Each row of the table belongs to one of 7 crystals that contain indium and shows its formation energy, volume per atom and density, as CP2K calculates them with optB88-vdW.

```
crystal	formation energy (eV/atom)	volume per atom (Å³)	density (g/cm³)
Sc2AlInN4 (P3m1)	-1.360	13.92	4.3
InB3N4 (Imm2)	-0.192	11.69	3.6
In2AsN (P-4m2)	0.062	22.43	5.9
AlGaIn2Sb4 (Pm)	-0.145	33.51	5.0
InTl2Bi3 (P4/mmm)	0.065	32.67	9.7
K2GaInS4 (I-4)	-1.150	27.14	3.0
Al3In2As3N2 (R3m)	-0.324	20.28	4.6
```

As a rule, the density is higher where the formation energy is higher. Compare InB3N4 with Sc2AlInN4: the formation energy is −0.192 eV/atom for InB3N4 and −1.360 eV/atom for Sc2AlInN4, while the density is 3.6 g/cm³ and 4.3 g/cm³. So the crystal with the higher formation energy here has the lower density. The lowest formation energy belongs to Sc2AlInN4 (−1.360 eV/atom), the highest formation energy to InTl2Bi3 (0.065 eV/atom).